## Density and volume per atom of crystals that contain tantalum

The entries in the table are the density and volume per atom of 9 crystals that contain tantalum, computed with MACE-MPA-0 in MACE 0.3.16. The column with the mean atomic mass is taken from the formula of each crystal rather than computed.

| crystal | structure | density (g/cm³) | mean atomic mass (u) | volume per atom (Å³) |
|---|---|---|---|---|
| LiTa2HO6 | R3 | 7.8 | 46.58 | 9.94 |
| TaNb3P4 | Cm | 7.8 | 72.95 | 15.52 |
| TaNbAl2O8 | Cmmm | 5.9 | 37.98 | 10.65 |
| TaW5 | Cmmm | 18.6 | 183.36 | 16.39 |
| TaInN2O | C2/m | 9.1 | 67.96 | 12.41 |
| TaAl5 | P6_322 | 5.6 | 52.64 | 15.73 |
| Li2TaVO6 | R-3 | 5.5 | 34.18 | 10.28 |
| TaNbAl6 | Cmmm | 5.9 | 54.47 | 15.33 |
| Sr2CaTa3O9 | P4/mmm | 7.5 | 60.14 | 13.26 |

The volume per atom ranges from 9.94 Å³ for LiTa2HO6 to 16.39 Å³ for TaW5. There is a general tendency in the table for the mean atomic mass to be higher when the volume per atom is larger. An exception is found in TaAl5 and TaInN2O, where the crystal with the larger volume per atom, TaAl5 (15.73 Å³ against 12.41 Å³), has the lower mean atomic mass, 52.64 u against 67.96 u.